Computed mean nearest-neighbour distances across crystals of space group P-6m2

For 6 crystals of space group P-6m2, the table gives the mean nearest-neighbour distances. These are calculated values, obtained with CHGNet 0.3.0 in the chgnet package. The mean atomic mass is not a calculated result. It follows directly from the chemical formula.

```
crystal    mean atomic mass (u)  mean nearest-neighbour distance (Å)
BaSrMn2O6                    43                                2.111
SiGe                         50                                2.414
Ti4ZnPbN2                    62                                2.311
HfTiN2                       64                                2.222
W6MoN7                       93                                2.195
AlGaW4C2                    107                                2.292
```

At 2.414 Å, SiGe tops the table in mean nearest-neighbour distance, while BaSrMn2O6 sits at the bottom with 2.111 Å. If you sort the entries by mean nearest-neighbour distance, the mean atomic mass does not follow any clear pattern. These results do not show that every listed crystal can be made. Several may exist only on paper.